The following table gives ionisation energy, minimum direct gap and electron affinity for 9 films that contain lead. The values were obtained with PBEsol, as implemented in VASP. The structures used here had been relaxed with PBE in a previous step.

```
crystal            crystal structure    film  ionisation energy (eV)  minimum direct gap (eV)  electron affinity (eV)
K2Si2Pb2O7(10-10)                P-3   9.9 Å                   4.577                     3.29                   1.417
BaSn2PbO6(100)                 I-42m   5.8 Å                   4.976                     2.02                   3.051
Pb2SeS(11-20)                   R-3m   4.3 Å                   4.851                     1.83                   3.214
CdPbTeS(11-20)                   R3m   6.4 Å                   5.090                     1.95                   3.292
SnPbO2(11-20)                    R3m   5.7 Å                   4.379                     1.05                   3.360
PbS(001)                   rock salt  15.0 Å                   4.476                     0.80                   3.689
MgSnPb4S6(110)                  P2/m   7.2 Å                   5.104                     1.47                   3.744
SnPb4Se5(100)                 I4/mmm   8.8 Å                   4.586                     0.88                   3.756
Pb6SeS5(10-10)                 P-3m1   7.4 Å                   5.146                     1.02                   4.200
```

The electron affinity ranges from 1.417 eV for K2Si2Pb2O7(10-10) to 4.200 eV for Pb6SeS5(10-10). In general, the electron affinity is smaller where the minimum direct gap is larger.

The tendency fails for Pb6SeS5(10-10) and PbS(001). Although Pb6SeS5(10-10) has the larger minimum direct gap, 1.02 eV against 0.80 eV, its electron affinity of 4.200 eV is larger than the 3.689 eV of PbS(001). Of the crystals in the table, 3 contain oxygen. Their mean electron affinity is 2.609 eV, while the others average 3.649 eV.